### Densities of states near the Fermi level in crystals that contain titanium

Calculations with LDA in VASP 6.6.1 gave the densities of states near the Fermi level of 8 crystals that contain titanium. The table shows the results. Before these calculations, the structures were relaxed with a different method, r2SCAN. Unlike the other columns, the mean atomic mass is not computed. It is fixed by the formula.

```
crystal            DOS within 0.2 eV of the Fermi level (states/eV per atom)  mean atomic mass (u)
TiTa2Si3Ge3 (C2)                                                         0.3                  79.1
Ti6Ta (I4/mmm)                                                           2.1                  66.9
TiGe2 (Fddd)                                                             0.4                  64.4
TiNiGe2 (Pmn2_1)                                                         0.5                  63.0
Zr2TiN (P6_3/mmc)                                                        1.0                  61.1
Ti3Cu4 (I4/mmm)                                                          0.6                  56.8
Zr2Ti2NbN5 (C2/m)                                                        0.4                  44.1
ZrTi3Si4 (Pm)                                                            0.3                  43.4
```

In this set, the mean atomic mass does not follow the density of states near the Fermi level in any clear way.